This memo reports the density of states near the Fermi level and net spin moment per atom of 9 crystals that contain titanium. All values were calculated with r2SCAN using VASP 6.6.1.

```
crystal,structure,DOS within 0.2 eV of the Fermi level (states/eV per atom),net moment per atom (μB)
TiAl3Co3W,R-3m,0.66,0.560
TiTa2,cubic Laves,1.31,0.463
TiCr2Ge6,C222,0.43,0.435
TiAlFe2,Heusler,0.78,0.243
Ti3VN4,Pm-3m,0.52,0.211
TiVP2,Imm2,0.56,0.202
YScTi2O6,P3m1,0.37,0.200
TiGaO3,R3c,0.60,0.200
SrTiO2,R3m,0.78,0.000
```

No clear relation between density of states near the Fermi level and net spin moment per atom is apparent in this table. Of the crystals in the table, TiTa2 has the highest density of states near the Fermi level, at 1.31 states/eV per atom, and YScTi2O6 has the lowest, at 0.37 states/eV per atom.